Table of density of states near the Fermi level, density, volume per atom and formation energy for crystals that contain zirconium

The table lists the density of states near the Fermi level, density, volume per atom and formation energy of 8 crystals that contain zirconium, calculated with PBEsol in VASP 6.6.1.

| crystal | structure | DOS within 0.2 eV of the Fermi level (states/eV per atom) | density (g/cm³) | volume per atom (Å³) | formation energy (eV/atom) |
|---|---|---|---|---|---|
| SrZrAl8 | C2/m | 0.450 | 3.30 | 19.9 | -0.13 |
| ZrHgSeO2 | P4/mmm | 0.306 | 7.25 | 18.4 | -1.68 |
| Zr2MoC2N | P3m1 | 0.367 | 7.55 | 11.6 | -0.86 |
| Zr2HfTiN2 | Pm | 0.480 | 8.26 | 14.6 | -1.40 |
| ZrVNi4 | C2/m | 0.610 | 8.27 | 12.6 | -0.30 |
| ZrCd3 | I4/mmm | 0.453 | 8.71 | 20.4 | -0.10 |
| ZrHfCo4Ge4 | Cmmm | 0.641 | 9.38 | 14.1 | -0.53 |
| ZrVRe | Imma | 0.597 | 11.01 | 16.5 | -0.37 |

At 0.641 states/eV per atom, the density of states near the Fermi level of ZrHfCo4Ge4 is the highest in the table. That of ZrHgSeO2, 0.306 states/eV per atom, is the lowest. There is a general tendency for the density to increase with the density of states near the Fermi level. Compare SrZrAl8 with ZrHgSeO2: the density of states near the Fermi level is 0.450 states/eV per atom and 0.306 states/eV per atom respectively, so SrZrAl8 has the higher density of states near the Fermi level, yet its density is lower (3.30 g/cm³ against 7.25 g/cm³). The density of states near the Fermi level hardly differs between SrZrAl8 and ZrCd3 (0.450 states/eV per atom, 0.453 states/eV per atom), while the density does: 3.30 g/cm³ against 8.71 g/cm³.